We report the defect formation energy and maximum shift of a host atom of 7 molybdenum interstitials, calculated at the MACE-MPA-0 level with MACE.

```
crystal   crystal structure                                                                      defect  defect formation energy (eV)  max. shift of a host atom (Å)
Mo2N               P6_3/mmc                                           Mo interstitial, cell of 25 atoms                         9.445                            0.7
MoSiC2                  R3m                                           Mo interstitial, cell of 29 atoms                         1.906                            1.1
MoAsP                    Cm                                           Mo interstitial, cell of 37 atoms                         1.883                            0.3
MoP                    Amm2  Mo interstitial, +2% biaxial strain in the (10-10) plane, cell of 33 atoms                         5.990                            0.6
Mo                      bcc                                           Mo interstitial, cell of 33 atoms                         8.755                            1.1
MoSiN2                 P3m1                                           Mo interstitial, cell of 37 atoms                         3.552                            1.7
Ti2Mo2CN              I-4m2                                           Mo interstitial, cell of 31 atoms                         2.620                            2.4
```

In this set, maximum shift of a host atom and defect formation energy appear unrelated. The largest maximum shift of a host atom in the table belongs to the Mo interstitial in Ti2Mo2CN (2.4 Å), the smallest to the Mo interstitial in MoAsP (0.3 Å). Here the defects carry no charge, and their energies assume atoms are exchanged with the pure elements.